Below we give the formation energy and density for 8 crystals of space group P4mm, as calculated with MACE-MPA-0 in MACE.

```
crystal	formation energy (eV/atom)	density (g/cm³)
Ca2TeSe	-1.828	4.0
Y2ScAlN4	-1.458	5.0
LaYSb2Te2	-1.201	6.7
Ba2ZrHfAs4	-0.974	5.6
SmYAu2Bi4	-0.551	11.3
LiLaAu4Ge4	-0.362	9.5
LiLaZn4Ge4	-0.258	5.9
Fe3Co3Ni4	-0.016	8.6
```

The density and the formation energy follow a common trend: where the density is higher, the formation energy is usually higher too. SmYAu2Bi4 and LiLaZn4Ge4 illustrate a departure: the density is 11.3 g/cm³ for SmYAu2Bi4 and 5.9 g/cm³ for LiLaZn4Ge4, but the formation energy of SmYAu2Bi4 (−0.551 eV/atom) is lower than that of LiLaZn4Ge4 (−0.258 eV/atom). Of all entries, SmYAu2Bi4 shows the highest density, at 11.3 g/cm³, while Ca2TeSe shows the lowest density, at 4.0 g/cm³.